# Computed mean nearest-neighbour distance, effective hole mass, density and band gap for a set of crystals that contain germanium

Below are 14 crystals that contain germanium with their mean nearest-neighbour distance, effective hole mass, density and band gap. All values were calculated with r2SCAN using VASP.

| crystal | mean nearest-neighbour distance (Å) | hole mass (mₑ) | density (g/cm³) | band gap (eV) |
|---|---|---|---|---|
| Ge2Sn2TeSe3 (Cm) | 2.7440 | 0.24 | 5.733 | 0.464 |
| Ge6Te5Se (Cm) | 2.7604 | 0.21 | 5.846 | 0.590 |
| MgCdGe2As4 (P222_1) | 2.4887 | 0.11 | 4.837 | 0.625 |
| ZrSi5Ge2C4 (R3) | 2.0043 | 0.41 | 4.188 | 0.768 |
| Ge3PbO8 (C2/m) | 1.9134 | 1.45 | 7.357 | 0.986 |
| Cd4Si3GeAs4P4 (P1) | 2.3643 | 0.20 | 4.676 | 1.325 |
| Ti3GeO8 (Pmmm) | 1.9308 | 1.93 | 4.671 | 1.851 |
| MnGeO3 (R-3) | 1.9194 | 2.52 | 5.585 | 2.005 |
| Hf3Ge3N8 (P-6) | 1.9024 | 1.37 | 7.042 | 2.042 |
| Na4GeO3 (Cc) | 2.0663 | 1.86 | 2.930 | 2.260 |
| ZnGe2O3 (C2/m) | 1.9934 | 1.20 | 5.250 | 2.277 |
| ZrHf2Ge2O10 (R3m) | 2.0848 | 1.07 | 8.276 | 2.469 |
| HfGe3O8 (Cmmm) | 1.9108 | 1.59 | 7.169 | 2.637 |
| CaGe6N8 (Imm2) | 1.8657 | 1.51 | 4.775 | 3.426 |

Band gap ranges from 0.464 eV for Ge2Sn2TeSe3 to 3.426 eV for CaGe6N8. On the whole, as band gap rises, mean nearest-neighbour distance falls, with some departures. Compare ZrHf2Ge2O10 with Ge3PbO8: band gap 2.469 eV against 0.986 eV, mean nearest-neighbour distance 2.0848 Å against 1.9134 Å. The band gap of ZrHf2Ge2O10 is larger, yet its mean nearest-neighbour distance is larger. Averaged over the 3 crystals that contain hafnium, the band gap is 2.383 eV. For the remaining crystals it is 1.507 eV.